The table contains 7 crystals that contain lanthanum together with their Poisson's ratio, maximum zone-centre phonon frequency without LO shift and linear thermal expansion coefficient at 300 K, which were calculated with PBEsol in VASP.

| crystal | structure | Poisson's ratio | max. phonon at Γ, no LO shift (cm⁻¹) | linear thermal expansion at 300 K (×10⁻⁶/K) |
|---|---|---|---|---|
| LaC2 | I4/mmm | 0.342 | 1650 | 10 |
| LaFe2P2 | I4/mmm | 0.240 | 433 | 8 |
| LaCo2Si2 | I4/mmm | 0.250 | 388 | 9 |
| LaCu2 | P6/mmm | 0.376 | 194 | 11 |
| LaGe | Pnma | 0.257 | 176 | 11 |
| LaCu | Pnma | 0.377 | 162 | 14 |
| LaIn | CsCl type | 0.321 | 104 | 12 |

At the top end, the maximum zone-centre phonon frequency without LO shift of LaC2 was 1650 cm⁻¹. At the bottom end was LaIn, with a maximum zone-centre phonon frequency without LO shift of 104 cm⁻¹. I found that a higher maximum zone-centre phonon frequency without LO shift usually went together with a smaller linear thermal expansion coefficient at 300 K. LaC2 and LaFe2P2 went against this. With 1650 cm⁻¹, LaC2 had a higher maximum zone-centre phonon frequency without LO shift than LaFe2P2, which had 433 cm⁻¹. Even so, the linear thermal expansion coefficient at 300 K of LaC2, 10 ×10⁻⁶/K, was larger than that of LaFe2P2, 8 ×10⁻⁶/K.